# Table of mean nearest-neighbour distance and formation energy for crystals of space group P6_3/mmc

For 8 crystals of space group P6_3/mmc, I ran PET-OMat-S calculations in UPET 0.3.1 and collected the mean nearest-neighbour distance and formation energy in the table below.

```
crystal  mean nearest-neighbour distance (Å)  formation energy (eV/atom)
Nb2CS                                 2.3242                      −0.819
Ta2AlC                                2.3516                      −0.556
Co2Si                                 2.3135                      −0.370
TaCo2                                 2.4963                      −0.222
MnFeGe                                2.4249                      −0.066
SrLi4                                 3.0518                      −0.003
InCu3                                 2.6239                       0.002
Ga2Re                                 2.5282                       0.302
```

There is a tendency for the formation energy to be higher where the mean nearest-neighbour distance is larger. The trend breaks for SrLi4 and Ga2Re. Although SrLi4 has the larger mean nearest-neighbour distance of the two (3.0518 Å and 2.5282 Å), its formation energy is lower, at −0.003 eV/atom against 0.302 eV/atom.